The following table gives calculated formation energy and density for 10 crystals that contain tellurium. The calculations used PET-OMAD-S as implemented in UPET 0.3.1.

| crystal | structure | formation energy (eV/atom) | density (g/cm³) |
|---|---|---|---|
| Ba3PbTe4 | Pm-3m | −1.3827 | 5.872 |
| LaSbTe | P4/nmm | −1.1365 | 6.933 |
| Mg6Te3Se2S | Cm | −1.0300 | 3.449 |
| NaLiTe2 | P3m1 | −0.6593 | 4.264 |
| Ga4Tl4TeSe2S5 | Pm | −0.5434 | 6.516 |
| Sn6Te5Se | P2/m | −0.3164 | 6.554 |
| CdPbTe2 | Cm | −0.3136 | 7.963 |
| In6Te7 | P2_1/m | −0.2547 | 6.745 |
| In3CuTe2S3 | P-62m | −0.1471 | 4.261 |
| SbTe | P-3m1 | −0.1071 | 6.675 |

The formation energy is highest for SbTe, with −0.1071 eV/atom, and lowest for Ba3PbTe4, with −1.3827 eV/atom. The table shows no clear relation between the density and the formation energy. The density hardly distinguishes NaLiTe2 from In3CuTe2S3, at 4.264 g/cm³ and 4.261 g/cm³, whereas the formation energy differs clearly: −0.6593 eV/atom against −0.1471 eV/atom.